Data set of minimum optical phonon frequency, density and maximum zone-centre phonon frequency without LO shift for crystals that contain copper

Here you will find calculated values of the minimum optical phonon frequency, density and maximum zone-centre phonon frequency without LO shift for 9 crystals that contain copper. The calculations were done with PBEsol in GPAW. The column with the mean atomic mass is derived from the formula of each crystal rather than calculated.

```
crystal          structure  min. optical phonon at Γ (cm⁻¹)  density (g/cm³)  mean atomic mass (u)  max. phonon at Γ, no LO shift (cm⁻¹)
K5CuSe3              P-62m                               37            2.646                 55.11                                196.75
CuCl              I4_1/amd                              -73            4.067                 49.50                                400.71
CdCu2SiSe2S2          Fmm2                               48            5.001                 61.21                                458.31
InCuF4                C2/m                               26            5.006                 42.39                                462.49
ZnCuP         half-Heusler                              125            6.047                 53.30                                223.51
ZrAlCu2            Heusler                              138            6.912                 61.32                                264.42
AlCuAg                P3m1                               84            7.518                 66.13                                295.87
CuAuTe                Cmcm                               34            9.820                129.37                                255.72
CoCuAuSn              P3m1                              104           10.893                109.54                                267.56
```

Looking at the mean atomic mass and the density side by side, the two tend to rise together. Not every pair follows the trend. K5CuSe3, whose mean atomic mass is higher than that of InCuF4 (55.11 u versus 42.39 u), has a density of 2.646 g/cm³, which is lower than the 5.006 g/cm³ found for InCuF4. The greater room taken up by the atoms of K5CuSe3 accounts for its lower density. At 34.6 Å³ per atom against 14.1 Å³ for InCuF4, this outweighs the effect of the heavier atoms in K5CuSe3. Another case is CdCu2SiSe2S2, whose mean atomic mass of 61.21 u is higher than the 53.30 u of ZnCuP, while its density, 5.001 g/cm³, is lower than the 6.047 g/cm³ of ZnCuP. Compared with ZnCuP, the crystal CdCu2SiSe2S2 has heavier atoms but still a lower density. The larger volume per atom explains this: 20.3 Å³ for CdCu2SiSe2S2 and 14.6 Å³ for ZnCuP. CoCuAuSn has the highest density in this set, 10.893 g/cm³, while K5CuSe3 has the lowest, 2.646 g/cm³. In the phonon tables, a negative frequency is the usual way of writing an imaginary one. Such a value means that the structure is not stable in this form.